For this sheet I ran LDA calculations in VASP on 8 crystals of space group Cmm2. The table gives the resulting density of states near the Fermi level and volume per atom.

| crystal | DOS within 0.2 eV of the Fermi level (states/eV per atom) | volume per atom (Å³) |
|---|---|---|
| TaNbAlMo3 | 0.50 | 15.648 |
| TaNbWMo3 | 0.51 | 15.804 |
| WTeSe3O3 | 0.60 | 25.244 |
| TaNbNiMo3 | 0.74 | 14.935 |
| TaNbAgMo3 | 0.78 | 15.916 |
| TiTaNbMo3 | 0.89 | 15.714 |
| TiTaWMo | 1.03 | 15.672 |
| TiTaW2 | 1.08 | 15.908 |

Sorting the crystals by volume per atom does not bring their density of states near the Fermi level into any recognisable order. Among these crystals, the volume per atom of WTeSe3O3 is largest, at 25.244 Å³, while that of TaNbNiMo3 is smallest, at 14.935 Å³. The volume per atom is nearly the same for TaNbAlMo3 and TiTaW2 (15.648 Å³ and 15.908 Å³), yet their densities of states near the Fermi level differ clearly: 0.50 states/eV per atom and 1.08 states/eV per atom.